For 11 crystals that contain nitrogen, we calculated the minimum direct gaps with HSE06@PBE, running GPAW. Here is what came out. For the geometry, we relied on structures relaxed earlier with PBE. The mean atomic mass needs no calculation, since the formula fixes it.

| crystal | structure | mean atomic mass (u) | minimum direct gap (eV) |
|---|---|---|---|
| Sn3N4 | P31c | 58.9 | 1.2 |
| AlIn5N6 | R3 | 57.1 | 1.0 |
| Ga2InN3 | P-3m1 | 49.4 | 2.1 |
| Ge3Sn3N8 | R3 | 49.0 | 1.4 |
| Zr3N4 | I-43d | 47.1 | 2.9 |
| GaIn2BN4 | Pm | 45.8 | 1.4 |
| NbNO | I4_1md | 41.0 | 2.8 |
| Al2InN3 | P-3m1 | 35.1 | 3.9 |
| Y2Al3GaN6 | Cm | 34.4 | 3.4 |
| Ca3PN | Pm-3m | 33.0 | 1.9 |
| LiMgN | half-Heusler | 15.1 | 3.5 |

Of the crystals in the table, Al2InN3 has the largest minimum direct gap, at 3.9 eV, and AlIn5N6 the smallest, at 1.0 eV. On the whole, the mean atomic mass goes down as the minimum direct gap goes up, although some crystals may not fit the trend. A case that breaks the pattern is Zr3N4 next to Ca3PN. Its minimum direct gap is larger, 2.9 eV compared with 1.9 eV, and still its mean atomic mass is higher, 47.1 u compared with 33.0 u.